The shear modulus, elastic constant C33 and bulk modulus of crystals that contain nickel

Below are the shear modulus, elastic constant C33 and bulk modulus of 8 crystals that contain nickel. All values come from calculations with PBE in SIESTA.

```
crystal,shear modulus (GPa),C33 (GPa),bulk modulus (GPa)
NiS (NiAs type),23,211,137.28
Ni4Si3Ge (R3),37,218,161.44
FeNi (P4/mmm),87,255,199.06
NiCu2AuSn4 (P3m1),35,151,89.17
NiRu (P4/mmm),118,325,257.16
VNiF (R3m),26,100,81.99
NiO (R-3m),72,281,186.82
Li2NiH4 (I4/mmm),14,76,30.81
```

No crystal in the table has a shear modulus above that of NiRu, which is 118 GPa, and none has one below that of Li2NiH4, which is 14 GPa. Crystals with a higher shear modulus tend to have a higher bulk modulus as well, though not without exception. An exception can be seen in NiCu2AuSn4 and NiS. With a shear modulus of 35 GPa against 23 GPa, NiCu2AuSn4 has the higher shear modulus, and still its bulk modulus is lower: 89.17 GPa against 137.28 GPa for NiS.